Listed here are 10 crystals of the WC type with their density of states near the Fermi level, c-axis product of resistivity and mean free path, c-axis phonon-limited resistivity at 300 K and lattice parameter c, all calculated with r2SCAN using the unnamed code.

```
crystal  DOS within 0.2 eV of the Fermi level (states/eV per atom)  c-axis product of resistivity and mean free path (×10⁻¹⁶ Ω m²)  c-axis phonon-limited resistivity at 300 K (μΩ cm)  c (Å)
WC                                                            0.13                                                           32.04                                                12.7  2.836
WGe                                                           0.28                                                           14.58                                                 7.4  3.551
WSi                                                           0.30                                                           13.90                                                 9.7  3.487
CdPd                                                          0.36                                                           11.39                                                 4.6  4.381
MoP                                                           0.37                                                            9.19                                                 9.1  3.181
WP                                                            0.36                                                            8.18                                                 7.5  3.192
ZnPt                                                          0.44                                                            7.26                                                 4.5  4.075
CuRu                                                          1.18                                                            6.28                                                20.8  4.326
PtRu                                                          1.32                                                            5.22                                                21.3  4.384
RhRu                                                          1.07                                                            5.18                                                11.3  4.300
```

On the whole, a higher density of states near the Fermi level goes with a smaller c-axis product of resistivity and mean free path. One departure from the tendency involves MoP and WP. Although MoP has the higher density of states near the Fermi level of the two, at 0.37 states/eV per atom against 0.36 states/eV per atom, its c-axis product of resistivity and mean free path of 9.19 ×10⁻¹⁶ Ω m² is larger than the 8.18 ×10⁻¹⁶ Ω m² of WP. Replacing one element by the next in its group does not move the density of states near the Fermi level consistently one way: WC 0.13 states/eV per atom, WSi 0.30 states/eV per atom, WGe 0.28 states/eV per atom.